**Mean nearest-neighbour distance, work function and band gap of films that contain phosphorus**

The mean nearest-neighbour distance, work function and band gap given below for 13 films that contain phosphorus were obtained from PBEsol calculations performed with VASP 6.6.1.

| crystal | crystal structure | film | mean nearest-neighbour distance (Å) | work function (eV) | band gap (eV) |
|---|---|---|---|---|---|
| TaNbAsP(010) | Imm2 | 6.8 Å | 2.50 | 4.7 | 0.00 |
| NbP(110) | I4_1md | 4.7 Å | 2.48 | 4.7 | 0.00 |
| TaNbP2(010) | Pc | 4.7 Å | 2.48 | 4.7 | 0.00 |
| BaIr2P2(101) | I4/mmm | 3.8 Å | 2.44 | 4.6 | 0.00 |
| AlGaSbP(11-20) | R3m | 6.1 Å | 2.42 | 4.8 | 0.00 |
| SrSiP(001) | – | 9 Å, Si at the surface | 2.40 | 4.8 | 0.00 |
| HgP2(11-20) | P6_3/mmc | 8.2 Å | 2.39 | 4.7 | 0.00 |
| In3AsPN(100) | Imm2 | 6.0 Å | 2.37 | 4.7 | 0.00 |
| Pd3P(010) | Pnma | 11.1 Å | 2.31 | 4.5 | 0.00 |
| CrP2(100) | – | 7 Å, Cr at the surface | 2.30 | 4.7 | 0.00 |
| CrP(100) | – | 8 Å, P at the surface | 2.28 | 5.0 | 0.00 |
| CeRuPO(100) | P4/nmm | 7.9 Å | 2.25 | 3.8 | 0.00 |
| Ni2AsP(11-20) | P-6m2 | 7.0 Å | 2.23 | 5.1 | 0.00 |

We find no consistent trend linking the work function to the mean nearest-neighbour distance among the entries listed. The mean nearest-neighbour distance ranges from 2.23 Å for Ni2AsP(11-20) to 2.50 Å for TaNbAsP(010).